### Table of formation energy and density of states at the Fermi level for crystals of space group C2/m

Listed here are 8 crystals of space group C2/m with their formation energy and density of states at the Fermi level. These are calculated values, obtained with PBEsol in VASP 6.6.1, not measurements. The mean atomic mass needs no calculation of this kind, since it is fixed by the formula of each crystal.

```
crystal   formation energy (eV/atom)  DOS at the Fermi level (states/eV per atom)  mean atomic mass (u)
Co2Ni3Cu                      0.0302                                          0.8                 59.58
Al3Sn                         0.1244                                          0.4                 49.91
SnPb3                        -0.0014                                          0.5                185.08
LaZrC4                       -0.1355                                          0.3                 46.36
SrZrC4                        0.0234                                          0.3                 37.81
HgMo4Pb                       0.4032                                          0.7                131.93
SrHfC4                        0.0264                                          0.3                 52.36
EuZrC4                       -0.1011                                          0.4                 48.54
```

As a rule, crystals with a higher mean atomic mass also have a higher density of states at the Fermi level, though the tendency is not strict. SnPb3 and Co2Ni3Cu show an exception. The mean atomic mass is higher for SnPb3 (185.08 u, against 59.58 u for Co2Ni3Cu), yet the density of states at the Fermi level of SnPb3 is lower: 0.5 states/eV per atom against 0.8 states/eV per atom. SrHfC4 and EuZrC4 likewise go against the tendency. Of the two, SrHfC4 has the higher mean atomic mass (52.36 u, compared with 48.54 u for EuZrC4), and still its density of states at the Fermi level of 0.3 states/eV per atom is lower than the 0.4 states/eV per atom of EuZrC4. Of the crystals listed, 4 contain carbon. Their mean density of states at the Fermi level is 0.3 states/eV per atom, while that of the others is 0.6 states/eV per atom.